### Computed band gap and energy above the bulk for sheets that contain sulfur

For 10 sheets that contain sulfur, the band gap and energy above the bulk were calculated with r2SCAN+rVV10, using VASP, and are collected in the table.

```
crystal	form	band gap (eV)	energy above the bulk (J/m²)
GaInS2	single layer	2.5	0.249
Sn2SeS3	2 layers	1.3	0.274
CoC2S2N2	2 layers	0.1	0.279
SiSeS	2 layers	0.8	0.303
NbS2	single layer	0.0	0.365
WS2	3 layers	1.4	0.391
TaWS4	2 layers	0.0	0.395
ScGe2SbS5	2 layers	0.0	0.446
PbSnS2	5 layers	0.0	0.719
ReSnS4	2 layers	0.0	0.897
```

The energy above the bulk is highest for ReSnS4 and lowest for GaInS2, with values of 0.897 J/m² and 0.249 J/m² respectively. In general, the band gap is smaller where the energy above the bulk is higher. An exception is seen for WS2 and CoC2S2N2: WS2 has the higher energy above the bulk of the two (0.391 J/m² against 0.279 J/m²), yet its band gap is larger (1.4 eV against 0.1 eV). A mean energy above the bulk of 0.630 J/m² is found for the 3 crystals that contain tin. For the others, the mean is 0.347 J/m².